### Computed values of distance to the site's neighbours and change in volume per atom for sulfur-doped crystals

My calculations with PBE in the unnamed code gave the distance to the site's neighbours and change in volume per atom of the 12 sulfur-doped crystals shown in the table.

| crystal | crystal structure | defect | mean distance to neighbours (Å) | change in volume (%) |
|---|---|---|---|---|
| FeNiB2 | Pmn2_1 | S-doped, cell of 32 atoms | 2.17 | 3.191 |
| GaInAsP | Cm | S-doped, cell of 32 atoms | 2.59 | 1.016 |
| Na4Li2MnCl8 | I4/mmm | S-doped, cell of 30 atoms | 2.65 | 0.948 |
| TaNbP2 | Imm2 | S-doped, cell of 36 atoms | 2.54 | -0.161 |
| Ga5In2As2P5 | R3m | S-doped, cell of 42 atoms | 2.50 | 0.438 |
| GaSb | zinc blende | S-doped, cell of 32 atoms | 2.56 | -0.986 |
| SiSn | Pmma | S-doped, cell of 32 atoms | 2.75 | -2.234 |
| Hf5C3N2 | R-3m | S-doped, cell of 30 atoms | 2.51 | 2.529 |
| Sn3N4 | P31c | S-doped, cell of 28 atoms | 2.49 | 4.673 |
| TaNbN2 | Imm2 | S-doped, cell of 32 atoms | 2.34 | 2.636 |
| Si5GeN8 | Pm | S-doped, cell of 28 atoms | 2.18 | 4.992 |
| Mg2SiSnN4 | I-4 | S-doped, cell of 40 atoms | 2.22 | 3.851 |

As far as I can see, the change in volume per atom tends to be smaller where the distance to the site's neighbours is larger, with some exceptions. For S-doped GaInAsP and S-doped TaNbP2, the relation is reversed. The distance to the site's neighbours of S-doped GaInAsP is larger (2.59 Å against 2.54 Å), but its change in volume per atom is larger (1.016 % against -0.161 %). The comparison of S-doped Na4Li2MnCl8 with S-doped GaSb breaks the tendency too: S-doped Na4Li2MnCl8 has a larger distance to the site's neighbours, 2.65 Å rather than 2.56 Å, but a change in volume per atom that is larger, 0.948 % rather than -0.986 %. Of all the crystals in the table, S-doped SiSn has the largest distance to the site's neighbours (2.75 Å) and S-doped FeNiB2 the smallest (2.17 Å). A similar distance to the site's neighbours does not mean a similar change in volume per atom here. S-doped Ga5In2As2P5 and S-doped Sn3N4 have distances to the site's neighbours of 2.50 Å and 2.49 Å, but changes in volume per atom of 0.438 % and 4.673 %.